# Band gaps of crystals that contain aluminium

We look at the band gaps of 9 crystals that contain aluminium. The numbers are calculated, not measured. The method is rSCAN, and the program is VASP. The geometries come from an earlier relaxation with PBEsol. Mean atomic mass needs no calculation of the crystal. The formula fixes it.

```
crystal	structure	mean atomic mass (u)	band gap (eV)
Al2GaN3	P3m1	27.62	3.457
Al2Ga3N5	Imm2	33.32	3.097
GaAlP2	Pmm2	39.66	1.871
Al2Ga2SbN3	Pm	44.65	0.000
AlCu3	Pmm2	54.41	0.000
Al2GaIn9N12	P31m	55.21	0.556
Mn4AlGa3	Pmmm	56.99	0.000
Al2SbAs	R3m	62.66	0.853
Al3NiIrRu	P4mm	72.15	0.000
```

The mean band gap is 1.777 eV for the 4 crystals that contain nitrogen. It is 0.545 eV for the others. Look at the band gap and the mean atomic mass side by side. Where the band gap is larger, the mean atomic mass is mostly lower. Al2SbAs and Al2Ga2SbN3 do not fit the tendency. Al2SbAs has a larger band gap (0.853 eV, against 0.000 eV for Al2Ga2SbN3). Its mean atomic mass is higher all the same (62.66 u, against 44.65 u).